Calculated surface energy, mean nearest-neighbour distance and work function of films with (110) faces

The surface energy, mean nearest-neighbour distance and work function reported here for 6 films with (110) faces are calculated values. They were obtained with VASP, using PBE.

| crystal | crystal structure | film | surface energy (J/m²) | mean nearest-neighbour distance (Å) | work function (eV) |
|---|---|---|---|---|---|
| Li2LuMg(110) | Heusler | 10.0 Å | 0.7 | 2.99 | 3.2 |
| NiRu(110) | P4/mmm | 5.5 Å | 2.5 | 2.54 | 4.8 |
| TaW(110) | CsCl type | 11.5 Å | 2.8 | 2.77 | 4.8 |
| Al2AgPd(110) | Heusler | 11.1 Å | 0.8 | 2.65 | 4.6 |
| GdZn(110) | CsCl type | 7.7 Å | 1.0 | 3.07 | 3.4 |
| SrMg(110) | CsCl type | 14.8 Å | 0.5 | 3.53 | 2.8 |

The work functions and mean nearest-neighbour distances in the table are broadly anticorrelated: crystals with a larger work function mostly show a smaller mean nearest-neighbour distance. Counter to this tendency, the mean nearest-neighbour distance of TaW(110) (2.77 Å) is larger than that of Al2AgPd(110) (2.65 Å), even though the work function of TaW(110) is larger (4.8 eV vs 4.6 eV). With 3.53 Å, SrMg(110) has the largest mean nearest-neighbour distance of all crystals in the table, whereas the mean nearest-neighbour distance of NiRu(110) is smallest, at 2.54 Å.